## Computed effective hole mass, band gap and effective electron mass for crystals that contain nitrogen

Calculations with PBEsol, run in FLEUR MaX-R8.1, supply the effective hole mass, band gap and effective electron mass of the 9 crystals that contain nitrogen in the table. The structures we use had previously been relaxed with a different method, r2SCAN. Unlike the other columns, the mean atomic mass needs no calculation, since the formula fixes it.

| crystal | mean atomic mass (u) | hole mass (mₑ) | band gap (eV) | electron mass (mₑ) |
|---|---|---|---|---|
| B2PN (P3m1) | 17 | 0.33 | 0.3 | 0.41 |
| Sc6AlInN8 (C2/m) | 33 | 0.36 | 0.5 | 0.29 |
| YSc2InN4 (Pmm2) | 44 | 0.40 | 0.7 | 0.26 |
| Y2ScInN4 (I-4m2) | 49 | 0.42 | 0.8 | 0.30 |
| ScIn2N3 (Immm) | 53 | 0.43 | 0.8 | 0.13 |
| Sc4AlInN6 (C2/m) | 34 | 0.49 | 0.9 | 0.40 |
| GaBN2 (P-4m2) | 27 | 0.53 | 3.0 | 0.46 |
| ScInN2 (I4_1/amd) | 47 | 0.55 | 1.4 | 0.20 |
| AlCdNO (Pmc2_1) | 42 | 1.04 | 0.7 | 0.21 |

Crystals with a larger effective electron mass tend to have a lower mean atomic mass. One exception involves Y2ScInN4 and AlCdNO. Although Y2ScInN4 has the larger effective electron mass, with 0.30 mₑ against 0.21 mₑ, its mean atomic mass of 49 u is higher than that of AlCdNO, 42 u.